Here we report calculated shear modulus, bulk modulus, maximum zone-centre phonon frequency without LO shift and minimum optical phonon frequency for 16 crystals that contain silicon. All values come from PET-OMat-S calculations run in UPET 0.3.1.

| crystal | shear modulus (GPa) | bulk modulus (GPa) | max. phonon at Γ, no LO shift (cm⁻¹) | min. optical phonon at Γ (cm⁻¹) |
|---|---|---|---|---|
| SiSn6Pb5 (P1) | 14 | 31 | 270.8 | 15.34 |
| Co3PdSi8 (Pmmm) | 40 | 145 | 378.7 | 94.86 |
| HfNiPd2Si4 (Pm) | 42 | 135 | 367.3 | 80.09 |
| Si5Sn2C (Cmm2) | 43 | 81 | 564.5 | 71.15 |
| CoNiSi4 (P4/mmm) | 50 | 151 | 381.3 | 161.92 |
| CoPdSiGe (Pmm2) | 51 | 156 | 345.1 | 131.17 |
| Ti3WSi2Ge2 (Pm) | 57 | 145 | 393.4 | 96.27 |
| Ta2NbSiC2 (I4mm) | 84 | 195 | 652.7 | 82.17 |
| NiPtRu6Si4 (Pm) | 90 | 237 | 370.9 | 93.20 |
| Ti3NbSi8 (Cm) | 91 | 136 | 442.8 | 156.35 |
| HfTiSi4 (P2/c) | 94 | 133 | 388.4 | 119.28 |
| TiTaSi (P-62m) | 96 | 173 | 472.6 | 117.38 |
| HfVSi2 (Pmn2_1) | 96 | 161 | 436.0 | 124.21 |
| IrRu7Si6Ge2 (Pm) | 99 | 208 | 406.2 | 72.57 |
| HfW5Si9 (Fmm2) | 117 | 201 | 403.3 | 44.61 |
| Si4PbC5 (R3m) | 133 | 170 | 898.8 | 72.49 |

Comparing the maximum zone-centre phonon frequency without LO shift with the minimum optical phonon frequency, no clear trend emerges across these crystals. Co3PdSi8 and CoNiSi4 have almost the same maximum zone-centre phonon frequency without LO shift (378.7 cm⁻¹ and 381.3 cm⁻¹) but a clearly different minimum optical phonon frequency: 94.86 cm⁻¹ against 161.92 cm⁻¹.